Calculated distance to the site's neighbours and change in volume per atom of lead-doped crystals

The following table contains calculated values of distance to the site's neighbours and change in volume per atom for 6 lead-doped crystals. The calculations were carried out in the chgnet package with CHGNet 0.3.0.

\begin{tabular}{lrrrr}
\hline
crystal & crystal structure & defect & mean distance to neighbours (Å) & change in volume (\%) \\
\hline
CuAuO & Cmme & Pb-doped, cell of 24 atoms & 2.44 & 5.594 \\
ZnO & zinc blende & Pb-doped, cell of 32 atoms & 2.38 & 3.671 \\
Sc4AlN5 & R-3m & Pb-doped, cell of 40 atoms & 2.28 & 3.452 \\
ScInN2 & P3m1 & Pb-doped, cell of 36 atoms & 2.57 & 2.043 \\
GaIn2As2P & P3m1 & Pb-doped, cell of 24 atoms & 2.80 & 1.411 \\
SrTiO3 & I4/mcm & Pb-doped, cell of 40 atoms & 2.81 & 0.288 \\
\hline
\end{tabular}

The largest distance to the site's neighbours in the table is found for Pb-doped SrTiO3 (2.81 Å), and the smallest distance to the site's neighbours for Pb-doped Sc4AlN5 (2.28 Å). As a rule, crystals with a larger change in volume per atom are seen to have a smaller distance to the site's neighbours, although there are exceptions. An exception to this tendency is formed by Pb-doped CuAuO and Pb-doped Sc4AlN5. The change in volume per atom of Pb-doped CuAuO is larger (5.594 % against 3.452 %), yet its distance to the site's neighbours (2.44 Å) is larger than that of Pb-doped Sc4AlN5 (2.28 Å).